# Density of states near the Fermi level and density of crystals that contain carbon

The table lists the density of states near the Fermi level and density of 12 crystals that contain carbon, calculated with PBEsol in the unnamed code. The mean atomic mass is not a result of the calculations but follows from the formula.

| crystal | structure | DOS within 0.2 eV of the Fermi level (states/eV per atom) | mean atomic mass (u) | density (g/cm³) |
|---|---|---|---|---|
| NbC | NiAs type | 0.48 | 52 | 7.9 |
| Ti2CS | P6_3/mmc | 0.24 | 35 | 4.8 |
| NbWC2 | Pmm2 | 0.61 | 75 | 11.6 |
| Ti2CN | C2/m | 0.32 | 30 | 5.3 |
| Ta2NbVC2 | P3m1 | 0.39 | 88 | 11.3 |
| TaNbC2 | Pmma | 0.39 | 74 | 11.3 |
| TaC | zinc blende | 0.36 | 96 | 11.7 |
| Hf5NbC3 | P31m | 0.83 | 113 | 12.1 |
| Sc2Al2GeC2 | R3m | 0.53 | 34 | 3.5 |
| Nb2C | Pnnm | 0.46 | 66 | 8.0 |
| SiPb5C2 | P3m1 | 0.47 | 136 | 10.0 |
| CrMoC2S2 | P2/m | 0.49 | 39 | 5.1 |

The table shows a tendency for the density to increase with the mean atomic mass. SiPb5C2 breaks the pattern relative to NbWC2. Its mean atomic mass is higher (136 u against 75 u), and still its density is lower (10.0 g/cm³ against 11.6 g/cm³). The volume per atom explains the result. For SiPb5C2 it is 22.630 Å³, for NbWC2 only 10.786 Å³. This difference more than makes up for the heavier atoms of SiPb5C2, so SiPb5C2 has the lower density. We split the table: the 3 crystals that contain tantalum average 11.4 g/cm³ in density, the others 7.6 g/cm³. Of all entries, Hf5NbC3 reaches the highest density (12.1 g/cm³), while Sc2Al2GeC2 stays at the lowest (3.5 g/cm³).